### Computed elastic constant C11, formation energy, elastic constant C44 and lattice parameter a in crystals of space group Pm-3n

In this table you will find 10 crystals of space group Pm-3n. I computed their elastic constant C11, formation energy, elastic constant C44 and lattice parameter a with MACE-MPA-0, running MACE 0.3.16.

| crystal | C11 (GPa) | formation energy (eV/atom) | C44 (GPa) | a (Å) |
|---|---|---|---|---|
| Ta3Pt | 493.6 | -0.4470 | 86.06 | 5.151 |
| Ta3Pd | 354.2 | -0.1553 | 56.03 | 5.147 |
| TcW3 | 583.6 | 0.0653 | 82.15 | 4.975 |
| TiMo3 | 351.8 | 0.0335 | 10.01 | 5.025 |
| Nb3In | 180.9 | -0.0046 | 56.82 | 5.329 |
| Nb3Cd | 201.4 | 0.1728 | 44.87 | 5.293 |
| Ta3Ir | 490.0 | -0.4553 | 83.41 | 5.142 |
| TaNb3 | 252.9 | 0.0238 | 43.24 | 5.306 |
| Mo3Ge | 425.5 | -0.1562 | 81.56 | 4.968 |
| Nb3Pt | 351.3 | -0.4307 | 78.51 | 5.194 |

At one end of the range in elastic constant C44 stands Ta3Pt with 86.06 GPa, at the other TiMo3 with 10.01 GPa. On the whole, crystals with a higher elastic constant C44 also have a higher elastic constant C11, though the rule is not strict. Not every pair fits. For Nb3In and TiMo3 the elastic constant C44 is 56.82 GPa and 10.01 GPa, the elastic constant C11 180.9 GPa and 351.8 GPa, so Nb3In has the lower elastic constant C11 in spite of its higher elastic constant C44. With 56.03 GPa and 56.82 GPa, Ta3Pd and Nb3In are almost equal in elastic constant C44. Their elastic constant C11, however, is 354.2 GPa and 180.9 GPa.